**Mean nearest-neighbour distance, band gap, ionisation energy and in-plane Young's modulus of single layers**

Listed below are 6 single layers, each with its mean nearest-neighbour distance, band gap, ionisation energy and in-plane Young's modulus, all calculated with LAK as implemented in VASP.

| crystal | mean nearest-neighbour distance (Å) | band gap (eV) | ionisation energy (eV) | in-plane Young's modulus (N/m) |
|---|---|---|---|---|
| BSb | 2.164 | 0.29 | 4.41 | 94.5 |
| WSe2 | 2.554 | 1.63 | 5.27 | 120.2 |
| BN | 1.448 | 5.06 | 6.05 | 293.5 |
| PtS2 | 2.405 | 2.17 | 6.77 | 91.4 |
| ZnCl2 | 2.484 | 5.54 | 8.39 | 32.6 |
| MgCl2 | 2.502 | 7.29 | 8.80 | 42.3 |

As a rule, though with some exceptions, the crystals with a higher ionisation energy are those with a lower in-plane Young's modulus. One departure concerns BN and BSb. With an ionisation energy of 6.05 eV, BN exceeds BSb (4.41 eV), while its in-plane Young's modulus, at 293.5 N/m, is higher than that of BSb, at 94.5 N/m.